**Crystals that contain chromium: mean nearest-neighbour distance and density**

Using MACE and the MACE-MPA-0 method, we computed the mean nearest-neighbour distance and density for 10 crystals that contain chromium, and the table gathers them in one place. Only the mean atomic mass does not come from the calculations, since it is determined by the formula.

| crystal | mean nearest-neighbour distance (Å) | density (g/cm³) | mean atomic mass (u) |
|---|---|---|---|
| Li2MnCr3O8 (P6_3mc) | 1.9252 | 4.185 | 25 |
| CrB (Pnma) | 1.9554 | 6.234 | 31 |
| Cr3C2 (Pnma) | 2.0046 | 6.986 | 36 |
| LaCrTeO6 (P-31c) | 2.0160 | 5.577 | 46 |
| Cr2GaAuO4 (C2/m) | 2.0608 | 7.083 | 54 |
| Cr3PtN (Pm-3m) | 2.0723 | 10.811 | 73 |
| LaCrO3 (cubic perovskite) | 2.1273 | 6.540 | 48 |
| ZrNb2CrN4 (Cm) | 2.1616 | 7.329 | 48 |
| Cr6CoMo (P-6m2) | 2.3337 | 7.911 | 58 |
| NaCrWS4 (P2/m) | 2.4684 | 4.545 | 55 |

There is a general tendency in the table for a larger mean nearest-neighbour distance to go along with a higher mean atomic mass. Compare ZrNb2CrN4 and Cr3PtN: the mean nearest-neighbour distance is larger for ZrNb2CrN4 (2.1616 Å, against 2.0723 Å), while the mean atomic mass is lower (48 u, against 73 u). Of all the crystals in the table, NaCrWS4 has the largest mean nearest-neighbour distance, at 2.4684 Å, and Li2MnCr3O8 has the smallest, at 1.9252 Å.